Table of band gaps for crystals that contain oxygen

For 16 crystals that contain oxygen, the band gaps were calculated with revPBE+D3(BJ) in CP2K and collected in the table below. The crystal structures had been relaxed beforehand with PBEsol. Unlike the other columns, the mean atomic mass was derived from the formula rather than calculated.

| crystal | mean atomic mass (u) | band gap (eV) |
|---|---|---|
| Lu2HgO4 (I4/mmm) | 87.79 | 0.00 |
| MgZnCdO3 (P3m1) | 41.68 | 0.17 |
| Si2Bi3PO14 (P1) | 46.90 | 0.68 |
| InGaZnO4 (R3m) | 44.85 | 1.35 |
| ZnSnO3 (R-3) | 46.42 | 1.49 |
| Na2Cu2TeO6 (C2/m) | 36.06 | 2.00 |
| SiGeO4 (Pmn2_1) | 27.45 | 2.68 |
| GeO2 (Fd-3m) | 34.88 | 2.72 |
| AlGa3O6 (Cm) | 33.21 | 2.80 |
| RbNaCO3 (P3m1) | 28.08 | 3.29 |
| MgO (wurtzite) | 20.15 | 3.41 |
| LaLuO3 (R-3c) | 72.38 | 4.02 |
| SiGeO4 (F-43m) | 27.45 | 4.22 |
| SiO2 (Fd-3m) | 20.03 | 5.59 |
| SiO2 (P3_221) | 20.03 | 6.01 |
| Al2O3 (R-3c) | 20.39 | 6.14 |

The band gap ranged from 0.00 eV for Lu2HgO4 to 6.14 eV for Al2O3. The crystals with the higher mean atomic mass generally had the smaller band gap. An exception was LaLuO3: its mean atomic mass of 72.38 u was higher than the 36.06 u of Na2Cu2TeO6, yet its band gap, 4.02 eV, was larger than that of Na2Cu2TeO6, 2.00 eV. Averaged over the 3 crystals that contain zinc, the band gap was 1.00 eV, and over the rest 3.35 eV. Although the mean atomic mass of MgO (20.15 u) was close to that of Al2O3 (20.39 u), the band gap differed markedly between them, 3.41 eV against 6.14 eV.